I calculated the density and minimum optical phonon frequency of 10 crystals of space group P3m1 that contain carbon with PET-MAD-S 1.6 in UPET and list the results in the table below.

<table>
<tr><th>crystal</th><th>density (g/cm³)</th><th>min. optical phonon at Γ (cm⁻¹)</th></tr>
<tr><td>TaAlCN</td><td>7.8</td><td>175.2</td></tr>
<tr><td>TaVC</td><td>10.9</td><td>167.6</td></tr>
<tr><td>HfTi2CN2</td><td>8.3</td><td>138.1</td></tr>
<tr><td>Zr2HfCN2</td><td>9.0</td><td>114.5</td></tr>
<tr><td>Hf2MoCN2</td><td>12.0</td><td>81.2</td></tr>
<tr><td>SiSnC</td><td>5.1</td><td>77.8</td></tr>
<tr><td>In2CS</td><td>5.4</td><td>71.6</td></tr>
<tr><td>ZrSi2C3</td><td>4.1</td><td>34.7</td></tr>
<tr><td>Si5Sn6C</td><td>4.7</td><td>13.0</td></tr>
<tr><td>TiSi4SnC4</td><td>4.1</td><td>-33.2</td></tr>
</table>

A higher density mostly goes along with a higher minimum optical phonon frequency in this set. Compare Hf2MoCN2 and TaAlCN. The density of Hf2MoCN2 is higher (12.0 g/cm³ against 7.8 g/cm³), but its minimum optical phonon frequency is lower (81.2 cm⁻¹ against 175.2 cm⁻¹), contrary to the tendency. Averaged over the 4 crystals that contain silicon, the density is 4.5 g/cm³. The remaining crystals average 8.9 g/cm³. Where a phonon frequency in this table is negative, it represents an imaginary mode. I take this as evidence that the structure is not stable in this form.